# Band gaps of crystals of space group Cm that contain nitrogen

The numbers in this table are calculated, not measured: band gaps for 10 crystals of space group Cm that contain nitrogen, from AM05 runs in VASP 6.6.1. The structures used here were relaxed with PBE first. Mean atomic mass is worked out from the formula, not computed in the runs.

```
crystal       band gap (eV)  mean atomic mass (u)
Al2Ga3InN6              1.7                  38.5
AlB2N3                  2.7                  15.1
AlGa2N3                 2.4                  34.7
ScAlGa4N6               2.3                  36.2
ScAl2Ga2InN6            1.9                  36.4
ScGa2N3                 2.1                  37.7
YSc2Al3N6               1.0                  28.7
WMoN2                   0.0                  77.0
GaIn3N4                 0.0                  58.8
Zr4HfC2N3               0.0                  60.9
```

The 6 crystals that contain aluminium have a mean band gap of 2.0 eV. For the others the mean is 0.5 eV. On the whole, crystals with a higher mean atomic mass have a smaller band gap, though not every pair follows this. ScGa2N3 and YSc2Al3N6 don't fit this. The mean atomic mass of ScGa2N3 is higher (37.7 u vs. 28.7 u), but its band gap of 2.1 eV is larger than the 1.0 eV of YSc2Al3N6.

Usually the band gaps from AM05 fall below the measured ones.